Each row of the table is one of 7 crystals that contain chlorine. The columns give the maximum zone-centre phonon frequency without LO shift, formation energy and shear modulus from PET-OMAD-S calculations. UPET 0.3.1 was used for all of them.

```
crystal       structure  max. phonon at Γ, no LO shift (cm⁻¹)  formation energy (eV/atom)  shear modulus (GPa)
CaCl2              Pbcn                                   249                       -2.45                   10
Cs2CdSnCl6       P4/mmm                                   240                       -1.50                   13
Cs2Sn2BrCl5        Cmmm                                   232                       -1.46                    9
Ca6Sb3Br2Cl        P31m                                   223                       -1.45                    8
BaSbCl               Cc                                   141                       -1.07                    8
Hf2Si2PCl          P4mm                                   362                       -0.93                   82
Mg2Cd2P2BrCl         C2                                   377                       -0.68                   10
```

The shear modulus and the maximum zone-centre phonon frequency without LO shift tend to go together. A higher shear modulus mostly comes with a higher maximum zone-centre phonon frequency without LO shift. Cs2CdSnCl6 and Mg2Cd2P2BrCl do not fit the tendency. Cs2CdSnCl6 has a higher shear modulus (13 GPa, against 10 GPa for Mg2Cd2P2BrCl). Its maximum zone-centre phonon frequency without LO shift is lower all the same (240 cm⁻¹, against 377 cm⁻¹).